## Calculated band gap and electron affinity for a set of films that contain strontium

For 8 films that contain strontium, the band gap and electron affinity were computed with PBE in SIESTA. The table shows them. Before these calculations, the structures were relaxed with PBEsol, a different method.

```
crystal          crystal structure    film  band gap (eV)  electron affinity (eV)
SrZrO3(001)                   Pnma   5.8 Å           3.57                     1.4
SrLaGaO4(100)                 I4mm   7.7 Å           2.92                     1.5
BaSrPI(11-20)                  R3m   6.9 Å           0.84                     1.6
Sr2MgB2S6(100)                C2/m   4.8 Å           1.99                     1.9
SrTe(110)                rock salt  11.7 Å           1.57                     2.1
SrIn2P2(11-20)            P6_3/mmc   8.2 Å           0.38                     2.9
SrAl2Si2(11-20)              P-3m1   4.2 Å           0.69                     3.1
Sr2LiReO6(100)                I4/m  11.0 Å           0.66                     4.7
```

Of the crystals in the table, Sr2LiReO6(100) has the largest electron affinity, 4.7 eV, and SrZrO3(001) the smallest electron affinity, 1.4 eV. Crystals with a larger electron affinity mostly have a smaller band gap, though not without exceptions. An exception is Sr2MgB2S6(100): its electron affinity is larger than that of BaSrPI(11-20) (1.9 eV against 1.6 eV), yet its band gap is larger (1.99 eV against 0.84 eV).